Calculated values (PET-OMat-S, UPET 0.3.1) of the density, mean nearest-neighbour distance and formation energy are listed for 6 crystals that contain mercury.

```
crystal      structure  density (g/cm³)  mean nearest-neighbour distance (Å)  formation energy (eV/atom)
Cd3HgSe4          R-3m            7.398                                 2.87                       −0.37
Mg2Hg4SeS5        P3m1            5.738                                 2.54                       −0.53
ZnCdHgSe3         P3m1            6.073                                 2.59                       −0.48
Hg2TeS              Cm            7.332                                 2.68                       −0.12
MgHg3Te2Se2       P3m1            6.521                                 2.76                       −0.37
Cd2HgTe2Se       I-4m2            6.130                                 2.79                       −0.40
```

The formation energy is highest for Hg2TeS (−0.12 eV/atom) and lowest for Mg2Hg4SeS5 (−0.53 eV/atom). Crystals with a higher density mostly have a higher formation energy as well. An exception: the density of Cd3HgSe4 is higher than that of Hg2TeS (7.398 g/cm³ against 7.332 g/cm³), but its formation energy is lower (−0.37 eV/atom against −0.12 eV/atom). Cd3HgSe4 and Hg2TeS: density 7.398 g/cm³ and 7.332 g/cm³, formation energy −0.37 eV/atom and −0.12 eV/atom. Almost equal in the one, clearly apart in the other.

Whether each of these crystals can actually be made is not established by the calculations, and some are known only on paper.